Below are the elastic constant C13, elastic constant C33 and elastic constant C44 for 10 crystals that contain nickel. All values were calculated with MACE-MPA-0 using MACE.

```
crystal               C13 (GPa)  C33 (GPa)  C44 (GPa)
Co2NiRuSi8 (P4/mmm)       166.1     205.77      81.22
VCoNiSi6 (I4mm)           125.5     199.36      74.96
Ti2ZnNi (P4/mmm)          111.6     143.36      44.92
LiGaNiCl6 (P-31c)          29.0      82.12      21.79
MnFe2Co2NiPdPt (R3m)       91.2     296.52      53.91
AlNi6Sn2 (P-62m)          115.5     168.36      51.36
CoNiIrSi6 (I4mm)          160.4     232.60      67.64
Fe2NiCuPt4 (P4/mmm)       180.7     254.07     107.33
BeNiCu2 (P4/mmm)          126.5     204.18     103.32
MnNi9PtRu (P4mm)          162.6     279.00     123.47
```

On the whole, the elastic constant C44 is higher where the elastic constant C13 is higher. Compare Co2NiRuSi8 with BeNiCu2. The elastic constant C13 of Co2NiRuSi8 is higher (166.1 GPa against 126.5 GPa), while its elastic constant C44 is lower (81.22 GPa against 103.32 GPa). At the top of the range of elastic constant C44 is MnNi9PtRu with 123.47 GPa. At the bottom is LiGaNiCl6 with 21.79 GPa.